A look at surface energy and work function in films with (100) faces

The table below gathers 16 films with (100) faces and gives their surface energy and work function, all calculated with PBE in the unnamed plane-wave code.

| crystal | crystal structure | film | surface energy (J/m²) | work function (eV) |
|---|---|---|---|---|
| Ag3Sn(100) | Pmmn | 9.8 Å | 0.6 | 4.375 |
| LaCu2Si2(100) | I4/mmm | 6.2 Å | 1.4 | 3.858 |
| AlIn2SbP2(100) | I4mm | 5.6 Å | 0.4 | 4.246 |
| WO2(100) | rutile | 12.5 Å | 1.5 | 5.878 |
| IrRu2(100) | Immm | 5.4 Å | 2.9 | 4.762 |
| YScInN3(100) | Imm2 | 5.0 Å | 2.2 | 3.825 |
| MgIn3(100) | I4/mmm | 4.6 Å | 0.5 | 3.949 |
| ScNbB2(100) | Pmn2_1 | 7.9 Å | 2.5 | 3.503 |
| W2MoSi6(100) | Fmmm | 6.8 Å | 2.2 | 4.290 |
| TiNb3N4(100) | Imm2 | 5.9 Å | 2.6 | 3.948 |
| CoNiSiGe(100) | P2_1 | 9.2 Å | 1.1 | 4.671 |
| NiPdSiGe(100) | Pmn2_1 | 7.0 Å | 1.3 | 4.522 |
| YbBiSb(100) | Amm2 | 11.4 Å | 0.5 | 3.798 |
| ZrHfCN(100) | Pmn2_1 | 6.4 Å | 2.6 | 3.554 |
| Ru2SiGe(100) | P2_1 | 14.4 Å | 1.8 | 4.562 |
| TaMo(100) | Cmmm | 11.3 Å | 3.2 | 3.886 |

Of all the crystals listed, WO2(100) has the largest work function, namely 5.878 eV, and ScNbB2(100) the smallest, namely 3.503 eV. Comparing the work function with the surface energy reveals no obvious pattern among these crystals.